**Computed mean nearest-neighbour distance and surface energy of films that contain boron**

Using Quantum ESPRESSO with LDA, we calculated the mean nearest-neighbour distance and surface energy of 8 films that contain boron, and the results are collected in the table.

\begin{tabular}{lrrrr}
\hline
crystal & crystal structure & film & mean nearest-neighbour distance (Å) & surface energy (J/m²) \\
\hline
NbBO4(110) & I4\_1/amd & 8.7 Å & 1.555 & 1.8 \\
TiB(001) & Pnma & 9.0 Å & 1.996 & 3.6 \\
MoB(110) & I4\_1/amd & 6.5 Å & 1.985 & 3.2 \\
B2PN(11-20) & R3m & 8.6 Å & 1.621 & 0.8 \\
Re2B(101) & I4/mcm & 5.2 Å & 2.228 & 3.7 \\
FeNiB2(010) & Amm2 & 8.4 Å & 1.910 & 3.5 \\
AlB3As2P2(11-20) & R3m & 3.4 Å & 1.938 & 1.0 \\
NiMo2B2(010) & Immm & 6.7 Å & 2.016 & 3.6 \\
\hline
\end{tabular}

At 3.7 J/m², the surface energy of Re2B(101) is the highest listed. B2PN(11-20) sits at the other end with 0.8 J/m². Across the table, mean nearest-neighbour distance mostly increases along with surface energy, so a higher surface energy tends to mean a larger mean nearest-neighbour distance. NbBO4(110) and B2PN(11-20) run against this tendency: NbBO4(110) has the higher surface energy of the two (1.8 J/m² against 0.8 J/m²), yet its mean nearest-neighbour distance is smaller (1.555 Å against 1.621 Å).